# Minimum direct gap and ionisation energy of single layers, calculated values

The table below lists the minimum direct gap and ionisation energy of 10 single layers. I calculated all values with HSE06 in Quantum ESPRESSO. The geometries come from a prior relaxation with r2SCAN.

```
crystal,minimum direct gap (eV),ionisation energy (eV)
ZrBr2,1.19,4.756
HfBr2,1.48,4.787
FeCl3,3.08,8.661
CdI2,3.66,7.243
CdH2O2,3.70,5.421
CdBr2,4.29,7.996
CaH2O2,5.16,6.040
CdCl2,5.17,8.902
ScAlCl6,5.38,8.990
YCl3,6.46,9.358
```

In most cases, the crystal with the higher ionisation energy also has the larger minimum direct gap. One counterexample is FeCl3 compared with CaH2O2. Its ionisation energy is higher (8.661 eV versus 6.040 eV), while its minimum direct gap is smaller (3.08 eV versus 5.16 eV). Averaged over the 4 crystals that contain chlorine, the ionisation energy is 8.978 eV. The remaining crystals average 6.040 eV. In this table YCl3 has the highest ionisation energy, 9.358 eV, and ZrBr2 the lowest, 4.756 eV.